## Calculated volume per atom, density and band gap of crystals of space group I4_1/amd

Below are the volume per atom, density and band gap of 8 crystals of space group I4_1/amd. They were calculated with rev-vdW-DF2. The program was CP2K 2026.2. The mean atomic mass is fixed by the composition. It was not calculated.

| crystal | volume per atom (Å³) | density (g/cm³) | mean atomic mass (u) | band gap (eV) |
|---|---|---|---|---|
| SiO2 | 8.77 | 3.79 | 20.03 | 5.792 |
| LiGaO2 | 9.00 | 5.01 | 27.17 | 2.989 |
| TiO2 | 11.55 | 3.83 | 26.62 | 2.001 |
| HfO2 | 13.75 | 8.47 | 70.16 | 4.450 |
| SnO2 | 14.43 | 5.78 | 50.24 | 0.974 |
| ZrO2 | 14.43 | 4.73 | 41.07 | 3.822 |
| Si | 15.49 | 3.01 | 28.09 | 0.000 |
| TiAl | 16.30 | 3.81 | 37.42 | 0.000 |

As a rule, a larger volume per atom goes with a smaller band gap in this table. HfO2 and LiGaO2 form an exception. HfO2 has the larger volume per atom of the two, with 13.75 Å³ against 9.00 Å³. Its band gap, however, is larger, with 4.450 eV against 2.989 eV.